Below are 11 crystals of space group R-3 with their Young's modulus, minimum optical phonon frequency and elastic constant C44. Each value was calculated in SevenNet with SevenNet-0.

| crystal | Young's modulus (GPa) | min. optical phonon at Γ (cm⁻¹) | C44 (GPa) |
|---|---|---|---|
| La2AlGaO6 | 200 | 32 | 73.21 |
| YAlO3 | 174 | 168 | 71.92 |
| LuGaO3 | 169 | 113 | 67.96 |
| MgHfO3 | 178 | 116 | 65.45 |
| La2ScAlO6 | 126 | 36 | 35.99 |
| GePbB2O6 | 129 | 84 | 35.86 |
| SiPbB2O6 | 143 | 85 | 34.82 |
| SnPb6Te7 | 54 | 37 | 34.49 |
| BePdF6 | 75 | -150 | 34.45 |
| SnPbB2O6 | 107 | 76 | 32.31 |
| La2SnPbO6 | 93 | 74 | 28.83 |

La2AlGaO6 has the highest Young's modulus in the table, 200 GPa. SnPb6Te7 has the lowest Young's modulus, 54 GPa. In most cases, the Young's modulus is higher where the elastic constant C44 is higher. This is a tendency, not a rule.

One exception is La2ScAlO6. It has a higher elastic constant C44 than SiPbB2O6 (35.99 GPa against 34.82 GPa), but its Young's modulus is lower (126 GPa against 143 GPa). The 3 crystals that contain tin have a mean Young's modulus of 85 GPa. The others have a mean of 149 GPa. The Young's modulus decreases step by step down the group: SiPbB2O6 143 GPa, GePbB2O6 129 GPa, SnPbB2O6 107 GPa.

Read negative phonon frequencies as imaginary ones. They mean that the structure is not stable in the form listed. Some of these crystals exist only on paper. The calculations do not show which ones can be made.